**Results for maximum shift of a host atom and maximum gap near the Fermi level of point defects in crystals that contain indium**

Calculated values of the maximum shift of a host atom and maximum gap near the Fermi level are given below for 7 point defects in crystals that contain indium. They were obtained with r2SCAN, using VASP.

```
crystal     crystal structure                               defect  max. shift of a host atom (Å)  max. gap near the Fermi level (eV)
AlGaIn2O6               P-6m2  Ga-on-In antisite, cell of 30 atoms                            0.1                                2.35
InAgSe2                 I-42d         Ag vacancy, cell of 31 atoms                            0.2                                0.63
AlGa2InO6                  R3  Ga-on-Al antisite, cell of 40 atoms                            0.1                                3.32
In2AsP                   P3m1         As vacancy, cell of 35 atoms                            0.4                                0.52
ScInN2                   R-3m  Sc-on-In antisite, cell of 32 atoms                            0.0                                1.47
Al4InAs2P3                R3m    Al interstitial, cell of 31 atoms                            0.6                                0.60
InCuO2                   R-3m  In-on-Cu antisite, cell of 28 atoms                            0.2                                0.42
```

The maximum gap near the Fermi level tends to be smaller where the maximum shift of a host atom is larger. An exception is provided by the Al interstitial in Al4InAs2P3 and the In-on-Cu antisite in InCuO2. The maximum shift of a host atom is larger for the Al interstitial in Al4InAs2P3, at 0.6 Å compared with 0.2 Å, yet the maximum gap near the Fermi level of the Al interstitial in Al4InAs2P3 is larger, at 0.60 eV compared with 0.42 eV. Of all entries, the maximum shift of a host atom of the Al interstitial in Al4InAs2P3 is the largest, with 0.6 Å. The maximum shift of a host atom of the Sc-on-In antisite in ScInN2 is the smallest, with 0.0 Å.